This table covers 10 crystals that contain nickel. For each crystal it gives Young's modulus, bulk modulus, volume per atom and minimum optical phonon frequency, as calculated with SevenNet-l3i5 in SevenNet 0.13.0.

```
crystal          structure  Young's modulus (GPa)  bulk modulus (GPa)  volume per atom (Å³)  min. optical phonon at Γ (cm⁻¹)
Co4Ni2Rh               R3m                    217                 217                  11.5                             57.0
NdCoNi2B4               Pm                    194                 169                  10.6                            111.8
Mn2Fe2Ni11Pd          Amm2                    181                 166                  11.4                            107.0
Fe4Ni3                Immm                    130                 153                  11.3                             76.0
NiCuAgPd                Cm                    124                 142                  14.2                             91.1
SrZrNi4P4             C2/m                    128                 127                  14.3                             79.7
NiPd3Si8              Cmmm                     21                 126                  15.5                             39.1
Zr6NiGe2             P-62m                    100                 123                  19.9                             94.4
VNiAs         half-Heusler                     64                 117                  15.0                            140.7
Ni3Se2S               P3m1                     29                  70                  17.0                             17.0
```

A larger volume per atom mostly goes with a lower bulk modulus. This is a tendency, not a strict rule. Compare Co4Ni2Rh with Fe4Ni3. The volume per atom of Co4Ni2Rh is larger: 11.5 Å³ against 11.3 Å³. The bulk modulus of Co4Ni2Rh is higher: 217 GPa against 153 GPa. Compare Co4Ni2Rh and Fe4Ni3. Their volume per atom is almost equal: 11.5 Å³ and 11.3 Å³. Their bulk modulus is not: 217 GPa and 153 GPa. At 19.9 Å³, Zr6NiGe2 has the largest volume per atom in the table. At the other end stands NdCoNi2B4, with 10.6 Å³.